**Effective electron mass, minimum direct gap and formation energy of crystals of space group Amm2**

The table lists the effective electron mass, minimum direct gap and formation energy of 11 crystals of space group Amm2, calculated with PBEsol in VASP.

```
crystal      electron mass (mₑ)  minimum direct gap (eV)  formation energy (eV/atom)
Sr3CaHF7                  1.642                    4.955                     -3.5297
TiSnO3                    0.961                    1.856                     -2.3772
BaHf2PbO6                 0.945                    3.881                     -3.0734
K2PdBr3Cl                 0.771                    1.194                     -1.3179
Ba3ZrTi2O9                0.745                    2.877                     -3.3089
Li8TiSnO8                 0.740                    3.399                     -2.1962
KLaHf2O6                  0.620                    3.711                     -3.4035
Li12Ga4SO11               0.500                    1.835                     -1.7638
LiBiS2                    0.491                    1.489                     -0.6382
Mg2ZnCdO4                 0.253                    1.492                     -1.9317
Ag5PS4Cl2                 0.224                    1.611                     -0.2935
```

Sr3CaHF7 has the largest effective electron mass in the table (1.642 mₑ), Ag5PS4Cl2 the smallest effective electron mass (0.224 mₑ). The effective electron mass mostly falls as the formation energy rises, being smaller in crystals whose formation energy is higher. The tendency fails for TiSnO3 compared with KLaHf2O6: formation energy -2.3772 eV/atom against -3.4035 eV/atom, yet effective electron mass 0.961 mₑ against 0.620 mₑ, so its effective electron mass is larger despite its higher formation energy. Mean effective electron mass: 0.405 mₑ for the 3 crystals that contain sulfur, 0.835 mₑ for the rest.